Calculated density and minimum direct gap of crystals of space group Pbam

Using VASP with PBEsol, density and minimum direct gap were computed for 10 crystals of space group Pbam, and these values make up the table below.

| crystal | density (g/cm³) | minimum direct gap (eV) |
|---|---|---|
| Na2CdCl4 | 3.08 | 3.658 |
| Cs2HgSe2 | 5.20 | 1.894 |
| Al2Ga2Bi2S9 | 4.37 | 1.207 |
| V2O5 | 3.10 | 1.176 |
| Pb3O4 | 9.83 | 1.538 |
| Mg2SnO4 | 4.92 | 2.894 |
| Ta2S5 | 4.85 | 0.583 |
| Al2Ga2Bi2O9 | 6.76 | 2.639 |
| Sr2PbO4 | 6.81 | 1.656 |
| Al2Ga2Bi2Se9 | 5.46 | 0.476 |

Comparing minimum direct gap with density row by row, no consistent pattern appears.